### Net spin moment per atom and density of states near the Fermi level of crystals that contain copper

Listed below are net spin moment per atom and density of states near the Fermi level of 12 crystals that contain copper. Every value was calculated with PBE using FLEUR. All structures come from an earlier relaxation with PBEsol, a different method.

\begin{tabular}{lrr}
\hline
crystal & net moment per atom (μB) & DOS within 0.2 eV of the Fermi level (states/eV per atom) \\
\hline
Mn2Cu2SbAs (P4mm) & 1.194 & 0.609 \\
Fe3Cu3Sb2 (P-4m2) & 0.841 & 0.756 \\
FeCu (WC type) & 1.170 & 0.785 \\
FeCoCuPd (Pmmm) & 1.230 & 0.799 \\
TiCu (CsCl type) & 0.424 & 0.830 \\
AlCoNiCu (P4mm) & 0.417 & 0.841 \\
FeCo2Ni4Cu (Pmm2) & 1.011 & 0.887 \\
Co3Cu3Sb2 (P-4m2) & 0.332 & 0.917 \\
Co2Cu2Ru (I4/mmm) & 0.631 & 0.967 \\
AlCu2W (Heusler) & 0.000 & 1.112 \\
GaCoNiCu (F-43m) & 0.235 & 1.198 \\
CuRu3 (Cu3Au type) & 0.317 & 1.503 \\
\hline
\end{tabular}

As a rule, a higher density of states near the Fermi level goes with a smaller net spin moment per atom in this table. Against the trend, the net spin moment per atom of FeCoCuPd (1.230 μB) is larger than that of Fe3Cu3Sb2 (0.841 μB), even though the density of states near the Fermi level of FeCoCuPd is higher, 0.799 states/eV per atom against 0.756 states/eV per atom. On average, the density of states near the Fermi level is 0.761 states/eV per atom for the 3 crystals that contain antimony and 0.991 states/eV per atom for the others.